The table below lists volume per atom, band gap and effective hole mass for 8 crystals that contain zirconium, calculated with WC in SIESTA.

| crystal | volume per atom (Å³) | band gap (eV) | hole mass (mₑ) |
|---|---|---|---|
| Zr3HfSe8 (P1) | 22.478 | 0.54 | 0.273 |
| Sr2ZrO4 (I4/mmm) | 15.317 | 3.09 | 1.429 |
| SrZrO3 (R3m) | 14.175 | 3.32 | 1.302 |
| Sr2ZrHfO6 (Fm-3m) | 13.959 | 3.40 | 1.216 |
| ZrSiC2 (P3m1) | 13.365 | 0.85 | 0.362 |
| ZrSiC2 (P6_3mc) | 13.307 | 0.80 | 0.755 |
| Mg2ZrO4 (spinel) | 11.632 | 4.46 | 1.753 |
| ZrSiO4 (I4_1/amd) | 10.926 | 4.56 | 2.198 |

In general, the band gap is larger where the effective hole mass is larger. An exception is found in Sr2ZrO4 and Sr2ZrHfO6: the effective hole mass of Sr2ZrO4 is larger (1.429 mₑ against 1.216 mₑ), but its band gap of 3.09 eV is smaller than the 3.40 eV of Sr2ZrHfO6. The effective hole mass ranges from 0.273 mₑ for Zr3HfSe8 to 2.198 mₑ for ZrSiO4.